### Calculated Debye temperature, lattice thermal conductivity at 300 K and density of crystals that contain copper

This table brings together 6 crystals that contain copper and reports their Debye temperature, lattice thermal conductivity at 300 K and density, which we compute with PBEsol in VASP.

| crystal | structure | elastic Debye temperature (K) | lattice thermal conductivity at 300 K (W/(m K)) | density (g/cm³) |
|---|---|---|---|---|
| CuSbS2 | P3m1 | 299 | 2 | 5.2 |
| Li2CuSb | F-43m | 355 | 4 | 5.4 |
| NbCu3Se4 | P-43m | 247 | 6 | 5.7 |
| InCuSe2 | I-42d | 228 | 8 | 5.8 |
| ZnCu2GeTe4 | I-42m | 221 | 10 | 6.0 |
| Zn2GaCuS4 | I-42m | 362 | 20 | 4.3 |

Of all entries, Zn2GaCuS4 shows the highest Debye temperature (362 K), while ZnCu2GeTe4 shows the lowest (221 K). Crystals with a higher Debye temperature tend to have a lower density. Li2CuSb and CuSbS2 run against this trend: Li2CuSb has the higher Debye temperature (355 K against 299 K), yet its density is higher, 5.4 g/cm³ against 5.2 g/cm³.